# Crystals that contain calcium: Young's modulus, Debye temperature, density and minimum optical phonon frequency

The 10 crystals that contain calcium in the following table are characterised by their Young's modulus, Debye temperature, density and minimum optical phonon frequency, each value being the result of a calculation with PET-OMat-S in UPET 0.3.1.

```
crystal,structure,Young's modulus (GPa),elastic Debye temperature (K),density (g/cm³),min. optical phonon at Γ (cm⁻¹)
Ca2PCl,R-3m,49.95,325,2.35,79.06
SrCaH4,Pmn2_1,72.14,459,2.72,93.81
CaLi3MnAs3,R-3,53.59,296,3.58,85.87
CsCaF3,cubic perovskite,68.11,322,3.97,86.18
CaCo2O6,P-31m,108.63,470,4.07,170.60
CaCu2SnSe3S,Cm,34.21,189,4.54,42.54
CaRh2O6,P-31m,109.12,416,4.86,167.98
CaCdSn2,P4/mmm,50.64,199,6.15,47.67
CaCu4Sb12,Im-3,40.56,169,6.72,-52.02
CaHgSn2,P4/mmm,39.93,158,7.51,45.09
```

A tendency can be seen between the two properties, in that a higher Debye temperature usually comes with a lower density. A departure from this tendency is seen for CaCo2O6 and Ca2PCl. Of the two, CaCo2O6 has the higher Debye temperature, 470 K compared with 325 K, whereas its density, 4.07 g/cm³, is higher than the 2.35 g/cm³ of Ca2PCl. Another departure occurs between CaRh2O6 and CaLi3MnAs3. Here CaRh2O6 combines the higher Debye temperature, 416 K as against 296 K, with a density of 4.86 g/cm³ that is higher than that of CaLi3MnAs3 (3.58 g/cm³). The densities range from 2.35 g/cm³ for Ca2PCl up to 7.51 g/cm³ for CaHgSn2. The 3 crystals that contain tin have a mean density of 6.07 g/cm³, whereas the others average 4.04 g/cm³.

Negative values in the phonon table are to be read as imaginary frequencies, which signal that the structure in this form does not correspond to a stable arrangement.